**Calculated lattice parameter b and volume per atom for crystals of space group Pca2_1**

We used Quantum ESPRESSO with PBEsol to calculate the lattice parameter b and volume per atom of 15 crystals of space group Pca2_1, and the table summarizes what came out. The mean atomic mass listed in the table is taken from the formula rather than from the calculations.

```
crystal  mean atomic mass (u)  b (Å)  volume per atom (Å³)
ZrO2                     41.1  5.051                 11.22
MnTeS                    71.5  5.872                 17.01
InAlN2                   42.5  6.740                 12.67
ZrS2                     51.8  6.012                 19.42
LiSiNO                   16.3  6.358                  9.81
IrSbTe                  147.2  6.421                 22.00
HfO2                     70.2  5.018                 11.01
ScAlN2                   25.0  7.033                 11.65
IrSbSe                  131.0  6.183                 19.71
AlBN2                    16.5  5.923                  7.82
IrSbS                   115.3  6.022                 18.25
PtGeSe                  115.6  6.054                 18.16
WMoC                     97.3  4.715                 12.26
ZrSe2                    83.1  6.330                 22.43
GaAlN2                   31.2  6.292                 10.91
```

Across this set, knowing the lattice parameter b of a crystal says little about its volume per atom. Although the lattice parameter b is almost identical for ZrSe2 (6.330 Å) and GaAlN2 (6.292 Å), the volume per atom is 22.43 Å³ for the former and 10.91 Å³ for the latter.